**Results for formation energies of crystals of two elements**

The formation energies of 9 crystals of two elements were calculated with rev-vdW-DF2 by means of Quantum ESPRESSO. The values are reported in the table below. No calculation enters the mean atomic mass, which is fixed by the formula of each crystal.

```
crystal	structure	formation energy (eV/atom)	mean atomic mass (u)
GeC	Imm2	0.7614	42.3
Sn4P3	R-3m	-0.0738	81.1
Sb2Se5	C2/m	-0.0905	91.2
Sb2Se3	Pnma	-0.2532	96.1
SnSe	Cmcm	-0.4591	98.8
In4Se3	R-3m	-0.4099	99.5
SnTe	Cmcm	-0.2784	123.2
PbSe	NiAs type	-0.5217	143.1
PdPb2	I4/mmm	-0.1571	173.6
```

As a rule, though not without exceptions, the crystals with the higher mean atomic masses are those with the lower formation energies. Comparison of PdPb2 with SnSe shows a departure from this pattern. The mean atomic mass of PdPb2 is higher (173.6 u compared with 98.8 u), whereas its formation energy is higher (−0.1571 eV/atom compared with −0.4591 eV/atom). At one end of the range lies GeC, with a formation energy of 0.7614 eV/atom, and at the other end lies PbSe, with a formation energy of −0.5217 eV/atom.